Below are the density and formation energy of 16 crystals of space group P3m1, all calculated with rev-vdW-DF2 in CP2K 2026.2.

```
crystal	density (g/cm³)	formation energy (eV/atom)
PbI2	5.77	-1.02
ZrWSe2S2	6.39	-1.00
In2TeSe	5.40	-0.38
Ti4Se7S	4.97	-1.20
Hf3TeSe3S2	7.23	-1.45
HgCdTe2	6.42	-0.23
GaGe2SbTe5	6.09	-0.14
Hg6TeSe2S3	7.39	-0.15
TaW3Se6S2	8.58	-0.71
ScGe2SbTe5	5.81	-0.45
PtSnSe3S	6.98	-0.37
ZrPtSe3S	6.66	-0.96
SiGe3	4.43	0.05
SiSeS	3.85	-0.48
Ga3GeSbSe7	5.57	-0.37
Mo2Se3S	6.35	-0.75
```

Between the density and the formation energy there is no clear connection in these results. Of all the crystals here, SiGe3 has the highest formation energy (0.05 eV/atom) and Hf3TeSe3S2 the lowest (-1.45 eV/atom).